## Computed band gaps for crystals that contain caesium

Listed below are the band gaps of 15 crystals that contain caesium, as calculated with r2SCAN in VASP. Of the listed quantities, only the mean atomic mass is not a calculated result, since the formula fixes it.

```
crystal                     mean atomic mass (u)  band gap (eV)
CsTi (P4/mmm)                               90.4            0.0
Cs2Cl3 (P-3m1)                              74.4            0.0
Cs2VO2 (I4/mmm)                             69.8            0.0
CsBa3 (Fm-3m)                              136.2            0.0
CsTi3 (P6_3/mmc)                            69.1            0.0
CsPdSe3 (I4/mmm)                            95.2            0.0
Cs2SnI6 (Fm-3m)                            127.3            0.5
CsSnBr3 (cubic perovskite)                  98.3            0.7
CsGeF3 (cubic perovskite)                   52.5            2.1
Cs7Pb7BiBr24 (P1)                          115.6            2.9
CsH (zinc blende)                           67.0            3.1
CsI (NiAs type)                            129.9            4.4
CsBr (P6_3/mmc)                            106.4            4.7
CsCl (R-3m)                                 84.2            5.4
CsCaF3 (cubic perovskite)                   46.0            8.0
```

Sorting the entries by band gap does not put them in any recognisable order of mean atomic mass.